# Results for crystals that contain aluminium: Debye temperature, Young's modulus and density of states near the Fermi level

The following table presents the Debye temperature, Young's modulus and density of states near the Fermi level of 12 crystals that contain aluminium, as calculated with PBEsol using VASP 6.6.1.

```
crystal            elastic Debye temperature (K)  Young's modulus (GPa)  DOS within 0.2 eV of the Fermi level (states/eV per atom)
BaAlGa (P-6m2)                               257                   63.3                                                       0.72
Li2AlPt (F-43m)                              332                  107.2                                                       0.34
Al3Pt (Pm-3n)                                343                  131.0                                                       0.32
TiAl2Ag (I-4m2)                              414                  139.0                                                       0.76
Al2NiPt (P4/mmm)                             342                  153.9                                                       0.38
Al3Cu2Ir (Cmmm)                              397                  176.6                                                       0.25
Ta3Al5 (Pmmm)                                391                  198.4                                                       0.50
Al5CoNi4 (P4/mmm)                            520                  200.9                                                       0.47
Al3CuRu (I4mm)                               510                  207.1                                                       0.28
TaAl5CuW (P4/mmm)                            468                  236.7                                                       0.38
TaAlRhRu (P4mm)                              386                  248.9                                                       0.58
AlFeO3 (R32)                                 745                  269.4                                                       0.65
```

Crystals with a higher Debye temperature generally have a higher Young's modulus as well, although the relation is not strict. A counterexample is provided by TiAl2Ag and TaAlRhRu. With a Debye temperature of 414 K, TiAl2Ag exceeds the 386 K of TaAlRhRu in this respect, yet its Young's modulus is lower: 139.0 GPa, as opposed to 248.9 GPa for TaAlRhRu. In the comparison of Al5CoNi4 with TaAl5CuW, the expected relation is again not observed: Al5CoNi4 shows the higher Debye temperature (520 K versus 468 K), and yet its Young's modulus of 200.9 GPa is lower than the value of 236.7 GPa for TaAl5CuW. The 3 crystals that contain tantalum have a mean Young's modulus of 228.0 GPa, while the remaining crystals have a mean of 160.9 GPa. Among the crystals in the table, AlFeO3 has the highest Young's modulus, at 269.4 GPa, and BaAlGa has the lowest Young's modulus, at 63.3 GPa.